Table of substitution energy and maximum gap near the Fermi level for point defects in crystals that contain zinc

Here you find 12 point defects in crystals that contain zinc with their substitution energy and maximum gap near the Fermi level, each calculated with PBEsol in VASP.

\begin{tabular}{lrrrr}
\hline
crystal & crystal structure & defect & substitution energy (eV) & max. gap near the Fermi level (eV) \\
\hline
ZnCd4Se2S3 & R3m & Cl-doped, cell of 30 atoms & 0.580 & 0.28 \\
ScZnAlO4 & R3m & Si-doped, cell of 28 atoms & 2.970 & 2.95 \\
Zn2SeS & R3m & As-doped, cell of 28 atoms & 2.400 & 1.19 \\
Zn2CdHgSe2S2 & Pm & Li-doped, cell of 32 atoms & -1.247 & 0.71 \\
Zn2CuAs2O8 & P-1 & P-doped, cell of 26 atoms & -3.807 & 0.99 \\
Zn2BeHgTe4 & Pmm2 & Sb-doped, cell of 32 atoms & 0.963 & 0.66 \\
ZnGa4CdO8 & F-43m & Ni-doped, cell of 28 atoms & 3.126 & 0.55 \\
Mg3ZnO4 & Pm-3m & Al-doped, cell of 64 atoms & -1.836 & 2.05 \\
ZnCN2 & I-42d & Hg-doped, cell of 48 atoms & 2.280 & 2.80 \\
ZnPdP4 & Pc & Au-doped, cell of 24 atoms & 1.417 & 0.54 \\
MgZn2O3 & P3m1 & Y-doped, cell of 36 atoms & -0.525 & 0.87 \\
ZnSnO3 & R-3 & Ge-doped, cell of 40 atoms & -0.145 & 1.48 \\
\hline
\end{tabular}

The substitution energy ranges from -3.807 eV for P-doped Zn2CuAs2O8 up to 3.126 eV for Ni-doped ZnGa4CdO8. The substitution energy and the maximum gap near the Fermi level show no clear relation in this table.